The table we put together listed the density of states near the Fermi level and mean nearest-neighbour distance of 10 elemental crystals, all calculated with r2SCAN in GPAW.

| crystal | structure | DOS within 0.2 eV of the Fermi level (states/eV per atom) | mean nearest-neighbour distance (Å) |
|---|---|---|---|
| In | bcc | 0.5 | 3.2563 |
| Hf | hcp | 0.7 | 3.1303 |
| Y | hcp | 1.9 | 3.5600 |
| Cd | fcc | 0.4 | 3.1196 |
| Ge | R-3 | 0.1 | 2.4664 |
| Bi | Pm-3m | 0.5 | 3.2561 |
| Li | bcc | 0.4 | 3.0176 |
| Ge | Ia-3 | 0.1 | 2.4313 |
| Hf | bcc | 1.9 | 3.0709 |
| Si | P-62m | 0.4 | 2.6076 |

Of all the crystals, Y had the largest mean nearest-neighbour distance, 3.5600 Å, and Ge (Ia-3) had the smallest mean nearest-neighbour distance, 2.4313 Å. When we lined up density of states near the Fermi level against mean nearest-neighbour distance, the crystals with a higher density of states near the Fermi level mostly had a larger mean nearest-neighbour distance too, though not in every case. Take Hf (bcc) and In. Hf (bcc) had a higher density of states near the Fermi level (1.9 states/eV per atom vs. 0.5 states/eV per atom) but a smaller mean nearest-neighbour distance (3.0709 Å vs. 3.2563 Å), which went against the trend.